**Crystals that contain gallium and their formation energy and band gap**

The following table collects calculated values of the formation energy and band gap for 11 crystals that contain gallium. Each value was obtained with PBEsol, as implemented in VASP 6.6.1. These calculations say nothing about whether every crystal listed can be made. Some of the crystals exist only on paper.

```
crystal	structure	formation energy (eV/atom)	band gap (eV)
GaNi3Ag3Bi	Pmm2	0.117	0.000
GaIn2P3	Cmcm	0.021	0.000
GaIn3	Cmmm	0.018	0.000
KGaHg2	F-43m	-0.009	0.000
GaIn4Sb3As2	Imm2	-0.118	0.000
Ga6InSb5As2	R3m	-0.128	0.000
GaIn2P3	I-4m2	-0.247	0.764
Ba2TaGaN4	P4mm	-0.869	0.655
Ga4TeSeO4	Cmmm	-0.969	0.000
Sc3Ga2InN6	C2	-1.016	1.554
Sc2Al3GaN6	Amm2	-1.319	1.505
```

The formation energy ranges from -1.319 eV/atom for Sc2Al3GaN6 to 0.117 eV/atom for GaNi3Ag3Bi. Crystals with a larger band gap tend to have a lower formation energy.

GaIn2P3 (I-4m2) and Ga4TeSeO4 run against this tendency. GaIn2P3 (I-4m2) has the larger band gap (0.764 eV against 0.000 eV), yet its formation energy is higher (-0.247 eV/atom against -0.969 eV/atom). Among the 3 entries that contain nitrogen, the mean formation energy is -1.068 eV/atom. Among the other entries, it is -0.164 eV/atom.